Table of lattice parameter a, maximum zone-centre phonon frequency without LO shift and elastic constant C11 for crystals of space group P4/nmm that contain lead

For 6 crystals of space group P4/nmm that contain lead, lattice parameter a, maximum zone-centre phonon frequency without LO shift and elastic constant C11 were computed with PET-OMAD-S, using UPET, and are collected below. The mean atomic mass follows from the formula alone and is not an output of the runs.

```
crystal  mean atomic mass (u)   a (Å)  max. phonon at Γ, no LO shift (cm⁻¹)  C11 (GPa)
LaAgPb2                165.29  4.6610                                125.03         79
PbClF                   87.22  4.0707                                280.64         83
PbBrF                  102.03  4.1486                                254.08         73
PbIF                   117.70  4.1590                                252.89         50
KPbSb                  122.69  5.4022                                107.24         23
TiPbN2                  70.77  3.8543                                673.47        221
```

Sorting the table on lattice parameter a turns the order by maximum zone-centre phonon frequency without LO shift exactly upside down. KPbSb has the largest lattice parameter a of the set, 5.4022 Å, while the smallest lattice parameter a is that of TiPbN2, 3.8543 Å. The 3 crystals that contain fluorine have a mean lattice parameter a of 4.1261 Å, against 4.6392 Å for the rest. For PbClF 4.0707 Å, PbBrF 4.1486 Å, PbIF 4.1590 Å, where only one element changes down a group, the lattice parameter a rises steadily.